The table lists mean nearest-neighbour distance, density of states near the Fermi level and formation energy for 9 crystals of two elements, calculated with r2SCAN+rVV10 in VASP. The column for mean atomic mass is computed from the formula alone.

| crystal | structure | mean atomic mass (u) | mean nearest-neighbour distance (Å) | DOS within 0.2 eV of the Fermi level (states/eV per atom) | formation energy (eV/atom) |
|---|---|---|---|---|---|
| BiSb | P4/mmm | 165.37 | 3.155 | 0.51 | 0.088 |
| Ta3Ru | Cmcm | 160.98 | 2.773 | 0.46 | -0.265 |
| PdSb4 | Ccce | 118.69 | 2.772 | 0.59 | -0.017 |
| MgPd3 | Cu3Au type | 85.89 | 2.771 | 0.89 | -0.459 |
| LaS | rock salt | 85.48 | 2.933 | 0.54 | -2.519 |
| V3Sb2 | R-3m | 79.27 | 2.653 | 0.80 | -0.213 |
| InN | WC type | 64.41 | 2.359 | 0.10 | 0.371 |
| Al2Pd | antifluorite | 53.46 | 2.550 | 0.37 | -0.619 |
| CuO | Cmce | 39.77 | 1.960 | 0.64 | -0.651 |

The mean nearest-neighbour distance ranges from 1.960 Å for CuO to 3.155 Å for BiSb. The data show a tendency for mean atomic mass to increase with mean nearest-neighbour distance: entries with a larger mean nearest-neighbour distance mostly have a higher mean atomic mass. The tendency does not hold for LaS compared with PdSb4. With mean nearest-neighbour distance values of 2.933 Å and 2.772 Å, their mean atomic masses are 85.48 u and 118.69 u, so the mean atomic mass of LaS is lower. The mean nearest-neighbour distance of Ta3Ru (2.773 Å) is close to that of MgPd3 (2.771 Å), while their mean atomic masses are 160.98 u and 85.89 u.